**Formation energy, Fermi velocity and density across crystals that contain phosphorus**

What follows are the calculated formation energy, Fermi velocity and density of 10 crystals that contain phosphorus. The method was rev-vdW-DF2, and the program was VASP.

```
crystal        formation energy (eV/atom)  mean Fermi velocity (×10⁵ m/s)  density (g/cm³)
SnPbPF (Amm2)                     -0.6732                           4.816             6.72
TiBPN (P-6m2)                     -0.6496                           5.479             3.55
MnZnPBr (R3m)                     -0.2817                           2.652             4.69
AlSbPN (P3m1)                     -0.2307                           5.362             4.13
Fe2PBr (P4mm)                     -0.0949                           2.468             5.23
CoNiPI (P3m1)                     -0.0456                           2.959             5.90
BSbAsP (R3m)                      -0.0104                          12.442             5.30
SiSnAsP (R3m)                      0.0694                          10.199             4.62
AgPNCl (R3m)                       0.2479                           3.820             5.13
InBP2 (P-6m2)                      0.9693                           3.048             3.37
```

The density is highest for SnPbPF (6.72 g/cm³) and lowest for InBP2 (3.37 g/cm³). Sorting the crystals by formation energy does not sort them by density in any recognisable way. Split the table in two. The 3 crystals that contain boron average 4.07 g/cm³ in density, and the remaining ones average 5.20 g/cm³.